Here we collect the elastic constant C13, minimum direct gap and Young's modulus of 11 crystals that contain tellurium. The values come from calculations with PBEsol, run in the unnamed code.

```
crystal      structure  C13 (GPa)  minimum direct gap (eV)  Young's modulus (GPa)
Cd3Te2Se          P3m1       30.6                      0.2                   38.9
GaCuTe2          I-42d       44.6                      0.3                   69.5
Pb8Te4SeS3        R-3m       39.6                      0.4                   72.8
Mg2Cd2HgTe5        R3m       26.6                      0.5                   35.0
MgPb3Te2Se2        R3m       39.1                      0.5                   65.2
Al3CuP2Te2       P-4m2       56.4                      0.5                   85.3
Li2HgSiTe4       I-42m       22.6                      0.9                   27.0
MgCd4Te5           R3m       27.4                      0.9                   36.6
LiAlTe2          I-42d       26.3                      2.2                   32.9
Be5CdTe6          P31m       25.6                      2.3                   83.2
MgTe               R3m       25.8                      2.4                   30.7
```

In most cases, a higher Young's modulus comes with a higher elastic constant C13. An exception is Be5CdTe6. Its Young's modulus of 83.2 GPa is higher than the 38.9 GPa of Cd3Te2Se. Its elastic constant C13 of 25.6 GPa is lower than the 30.6 GPa of Cd3Te2Se. Of all crystals here, Al3CuP2Te2 has the highest Young's modulus, with 85.3 GPa. At the other end is Li2HgSiTe4, with 27.0 GPa.